**Densities of states near the Fermi level of crystals of space group P6_3/mmc**

This table gives densities of states near the Fermi level for 8 crystals of space group P6_3/mmc. Calculations done in Quantum ESPRESSO 7.5 at the WC level. Structures were relaxed beforehand with a different method, PBEsol. Mean atomic mass here is a formula value, not an output of the runs.

```
crystal  mean atomic mass (u)  DOS within 0.2 eV of the Fermi level (states/eV per atom)
Ca2Ge                    50.9                                                        0.1
CoSiGe                   53.2                                                        0.6
CoNi3                    58.8                                                        1.5
MoP                      63.5                                                        0.4
NiRu2                    86.9                                                        1.1
CoRu2                    87.0                                                        1.0
PtRu2                   132.4                                                        1.1
Pt2Sn3                  149.3                                                        0.3
```

Density of states near the Fermi level runs from 0.1 states/eV per atom for Ca2Ge up to 1.5 states/eV per atom for CoNi3. Density of states near the Fermi level and mean atomic mass do not follow each other here in any clear way. The 3 crystals that contain ruthenium average 1.1 states/eV per atom in density of states near the Fermi level. The others average 0.6 states/eV per atom.